# Calculated onset of strong absorption, band gap and mean nearest-neighbour distance of crystals that contain oxygen

Calculations with HSE06 in VASP gave the onset of strong absorption, band gap and mean nearest-neighbour distance shown here. The table contains 18 crystals that contain oxygen. The mean atomic mass was taken from the formula, not from the calculations.

| crystal | structure | onset of absorption above 10 per μm (eV) | band gap (eV) | mean atomic mass (u) | mean nearest-neighbour distance (Å) |
|---|---|---|---|---|---|
| Be4SO3 | Imma | 7.733 | 5.5 | 15 | 1.689 |
| LiO | P4_2/mnm | 6.257 | 5.5 | 11 | 1.699 |
| Zn2SiO4 | I-42d | 6.159 | 4.7 | 32 | 1.732 |
| Sc2Ge2O7 | C2/m | 6.908 | 6.4 | 32 | 1.802 |
| VCuO3 | R-3 | 1.903 | 1.7 | 32 | 1.804 |
| MgSiO3 | Cmcm | 8.447 | 7.1 | 20 | 1.840 |
| AlCuO2 | P6_3/mmc | 4.021 | 3.5 | 31 | 1.876 |
| GeSiO3 | cubic perovskite | 3.779 | 3.5 | 30 | 1.932 |
| TiSnO3 | P4mm | 3.659 | 2.2 | 43 | 1.941 |
| KO | P4_2/mnm | 6.788 | 3.2 | 28 | 2.040 |
| AgNbO3 | P4mm | 4.188 | 2.8 | 50 | 2.057 |
| TiGeO3 | cubic perovskite | 4.160 | 3.2 | 34 | 2.079 |
| CaTiO3 | cubic perovskite | 4.226 | 3.4 | 27 | 2.082 |
| Ba2TaBiO6 | C2/m | 4.277 | 3.5 | 76 | 2.167 |
| ZrGe2SnO6 | P4/mmm | 3.846 | 2.5 | 45 | 2.174 |
| Ba2BiSbO6 | R-3 | 3.985 | 2.9 | 70 | 2.180 |
| Sr2ZrSnO6 | P4/mmm | 6.158 | 4.4 | 48 | 2.205 |
| LaYO3 | cubic perovskite | 4.900 | 3.5 | 55 | 2.317 |

- Among these crystals, the onset of strong absorption is highest for MgSiO3 (8.447 eV). It is lowest for VCuO3 (1.903 eV).
- Crystals with a larger band gap mostly have a higher onset of strong absorption as well. This is a tendency, and exceptions occur.
- GeSiO3 and AgNbO3 go against this tendency. GeSiO3 has the larger band gap of the two (3.5 eV against 2.8 eV). Yet its onset of strong absorption is lower (3.779 eV against 4.188 eV).

The calculations cover crystals that may never have been made. Some of them exist only on paper.